We report the calculated band gap, surface energy and work function of 6 films with (010) faces that contain gallium. All values come from PBE runs in Quantum ESPRESSO.

```
crystal          crystal structure    film  band gap (eV)  surface energy (J/m²)  work function (eV)
Ga(010)                       Cmce  15.6 Å          0.000                   0.83                4.50
GaAu(010)                     Pnma   7.5 Å          0.000                   0.76                4.25
V3Ga(010)                     Cmmm   6.2 Å          0.000                   1.84                4.53
Ti2GaSi(010)                Pmc2_1   5.1 Å          0.000                   2.00                4.40
GaIn2Sb2As(010)               Imm2  13.5 Å          0.000                   0.37                4.47
GaIn2Sb2P(010)                Imm2  20.0 Å          0.000                   0.38                4.45
```

With 2.00 J/m², Ti2GaSi(010) shows the highest surface energy. GaIn2Sb2As(010) shows the lowest, with 0.37 J/m². The work function and the surface energy show no clear relation in this table.